Each row gives band gap and volume per atom for one of 9 crystals that contain oxygen. The numbers were calculated with r2SCAN, using GPAW 26.7.0.

```
crystal            band gap (eV)  volume per atom (Å³)
SrSn2PbO6 (P-6m2)          3.109                  15.1
TeO2 (P4_32_12)            3.494                  14.9
NaLaZr2O6 (Imm2)           4.308                  13.5
AgNO3 (R3m)                2.047                  12.2
RuBiO3 (R3c)               0.000                  12.1
ZnFe4NiO8 (R3m)            0.694                  10.7
LiAlO2 (P3m1)              2.757                  10.1
IrO2 (Pa-3)                0.000                   9.6
GeO2 (fluorite)            0.000                   8.9
```

A larger band gap mostly goes with a larger volume per atom here. An example against the trend: NaLaZr2O6 has a band gap of 4.308 eV, SrSn2PbO6 one of 3.109 eV. The volume per atom of NaLaZr2O6 is 13.5 Å³, which is smaller than 15.1 Å³ for SrSn2PbO6.